The density, formation energy and mean nearest-neighbour distance of 11 crystals of three elements were computed at the PBEsol level with GPAW. The table below gives the results. The mean atomic masses were derived from the formulas alone.

\begin{tabular}{lrrrr}
\hline
crystal & density (g/cm³) & formation energy (eV/atom) & mean atomic mass (u) & mean nearest-neighbour distance (Å) \\
\hline
In2Cd3Pt3 (Pmm2) & 13.428 & -0.21 & 144.0 & 2.85 \\
Cu5Au3Sb8 (P-3m1) & 9.558 & -0.03 & 117.7 & 2.66 \\
Ru6GeAs (R-3m) & 11.326 & 0.18 & 94.2 & 2.49 \\
Cu3SbSe4 (I-42m) & 5.861 & -0.16 & 78.5 & 2.41 \\
CdSn2S3 (P-3m1) & 5.520 & -0.48 & 74.3 & 2.79 \\
TaAl10Co (R-3) & 4.639 & -0.14 & 42.5 & 2.68 \\
ZrNb3O8 (C222) & 5.647 & -2.76 & 41.5 & 2.01 \\
CaZn2N2 (P2/m) & 4.996 & -0.22 & 39.8 & 2.04 \\
HfTi3O8 (P-4m2) & 6.235 & -3.09 & 37.5 & 1.94 \\
Mg2WB6 (P6/mmm) & 5.997 & -0.22 & 33.0 & 1.97 \\
V4C3N (Pm-3m) & 6.032 & -0.65 & 31.7 & 2.06 \\
\hline
\end{tabular}

The mean nearest-neighbour distance was largest for In2Cd3Pt3, with 2.85 Å, and smallest for HfTi3O8, with 1.94 Å. A higher mean atomic mass tended to go with a larger mean nearest-neighbour distance. Against this, Cu5Au3Sb8 had a higher mean atomic mass than CdSn2S3 (117.7 u and 74.3 u), while its mean nearest-neighbour distance was smaller (2.66 Å and 2.79 Å). Likewise, Ru6GeAs showed the higher mean atomic mass (94.2 u, compared with 42.5 u for TaAl10Co), while its mean nearest-neighbour distance was smaller (2.49 Å, compared with 2.68 Å).